## Calculated values of mean nearest-neighbour distance and surface energy for films with (11-20) faces

For 15 films with (11-20) faces, the table gives the mean nearest-neighbour distance and surface energy. The values come from calculations with SevenNet-l3i5, carried out in SevenNet 0.13.0.

\begin{tabular}{lrrrr}
\hline
crystal & crystal structure & film & mean nearest-neighbour distance (Å) & surface energy (J/m²) \\
\hline
CdHgTeS(11-20) & P3m1 & 8.7 Å & 2.5689 & 0.1 \\
Li4CuAgSb2(11-20) & R3m & 9.2 Å & 2.6687 & 0.4 \\
GaSb(11-20) & wurtzite & 10.8 Å & 2.6496 & 0.4 \\
GaAlSb2(11-20) & R3m & 4.4 Å & 2.6437 & 0.4 \\
In5As4P(11-20) & R3m & 8.7 Å & 2.6408 & 0.4 \\
Ga2AsP(11-20) & P3m1 & 3.9 Å & 2.3351 & 0.5 \\
LaYAl6(11-20) & P-6m2 & 12.9 Å & 2.8476 & 0.8 \\
LiTaO3(11-20) & R3c & 10.3 Å & 1.9120 & 1.1 \\
Ni2PtSi6(11-20) & P-3m1 & 5.9 Å & 2.3420 & 1.2 \\
Ti2O(11-20) & CdI2 type & 4.5 Å & 2.0225 & 1.3 \\
FeNiCu(11-20) & P3m1 & 3.7 Å & 2.3114 & 1.7 \\
W2MoN3(11-20) & P-6m2 & 7.1 Å & 2.1032 & 1.7 \\
MoN(11-20) & P6\_3/mmc & 4.3 Å & 2.0638 & 1.9 \\
Fe(11-20) & hcp & 7.3 Å & 2.2801 & 2.3 \\
ZrHfCN(11-20) & R3m & 4.9 Å & 2.1958 & 2.9 \\
\hline
\end{tabular}

On the whole, the crystals with the higher surface energy are those with the smaller mean nearest-neighbour distance. LaYAl6(11-20) and CdHgTeS(11-20) form an exception. The surface energy of LaYAl6(11-20) (0.8 J/m²) is higher than that of CdHgTeS(11-20) (0.1 J/m²). Even so, the mean nearest-neighbour distance of LaYAl6(11-20) (2.8476 Å) is larger than that of CdHgTeS(11-20) (2.5689 Å).